# Calculated gap between filled and empty levels and defect formation energy of point defects in crystals that contain aluminium

We calculated the gap between filled and empty levels and defect formation energy of 11 point defects in crystals that contain aluminium with PBEsol in VASP and list the results below.

```
crystal       crystal structure                                                             defect  gap between filled and empty levels (eV)  defect formation energy (eV)
AlGaIn2SbAs3                 Pm  In-on-As antisite (next to 2 Al, 1 Ga and 1 In), cell of 32 atoms                                      0.00                         2.267
Al3SbAsP                     Cm                                Al-on-Sb antisite, cell of 54 atoms                                      0.06                         2.292
AlGa5As4N2                 P3m1                         As vacancy (site 3 of 4), cell of 47 atoms                                      0.00                         2.203
Al2SbP                    P-4m2                                        P vacancy, cell of 31 atoms                                      0.00                         3.457
Sc4Al3GaN8                   Pm                N vacancy (next to 2 Ga and 4 Sc), cell of 31 atoms                                      0.00                         3.423
AlGaIn2O6                    R3                  Al-on-In antisite (site 1 of 2), cell of 40 atoms                                      2.13                        -3.047
Al4AsP3                      Pm                                   P interstitial, cell of 33 atoms                                      0.00                         2.945
AlIn2Cu3O6                 C2/m                  Al-on-Cu antisite (4-fold site), cell of 36 atoms                                      0.03                        -0.722
InAlSb2                    P3m1                                In-on-Al antisite, cell of 36 atoms                                      0.42                         0.059
AlIn2Sb2As                 P3m1                                   O interstitial, cell of 25 atoms                                      0.02                        -2.186
AlGa3In2As6                  Cm                  Ga-on-In antisite (site 1 of 2), cell of 36 atoms                                      0.18                        -0.336
```

Ordered by gap between filled and empty levels, the crystals fall roughly into the reverse order of defect formation energy. Compared with the O interstitial in AlIn2Sb2As, the In-on-Al antisite in InAlSb2 has a larger gap between filled and empty levels (0.42 eV against 0.02 eV) but a higher defect formation energy (0.059 eV against -2.186 eV), contrary to the trend.

The defects carry no charge, and their energies assume exchange of atoms with the pure elements.